Calculations with PBEsol in GPAW 26.7.0 were carried out for 12 crystals that contain calcium. The table gives the resulting volume per atom, density, formation energy and band gap. With PBEsol, calculated band gaps usually fall short of the measured ones. Calculations of this kind do not establish whether all of these crystals can be made, and some of them exist only on paper.

```
crystal	volume per atom (Å³)	density (g/cm³)	formation energy (eV/atom)	band gap (eV)
SrCaTi2O6 (I4mm)	11.8	4.5	-3.2011	2.0
Ca2SnO4 (Pbam)	12.9	4.8	-2.5796	2.9
SrCaFeBiO6 (F-43m)	13.1	6.2	-1.8265	0.0
Ca4H3F5 (P-43m)	13.2	2.7	-2.6708	4.7
Ca3CdO4 (Pm-3m)	13.4	4.6	-2.5463	1.2
CaZn2SbN (Pmmm)	17.4	5.9	-0.2936	0.0
CaZrSeO2 (P4/mmm)	18.1	4.5	-2.5387	1.8
CsCaF3 (cubic perovskite)	18.2	4.2	-3.4718	7.1
CaCu2Se2 (P-3m1)	19.0	5.7	-0.8398	0.7
CaW2PbS6 (P4/mmm)	20.6	6.5	-0.5291	0.0
CaAuAs (P6_3/mmc)	22.0	7.9	-0.8815	0.0
Ca3ZrAs2C (P-6m2)	23.7	3.7	-0.4897	0.0
```

A higher formation energy generally goes together with a smaller band gap in this table. The tendency does not hold for CaCu2Se2 and SrCaFeBiO6. Although the formation energy of CaCu2Se2 is higher (−0.8398 eV/atom, compared with −1.8265 eV/atom), its band gap of 0.7 eV is larger than the 0.0 eV of SrCaFeBiO6.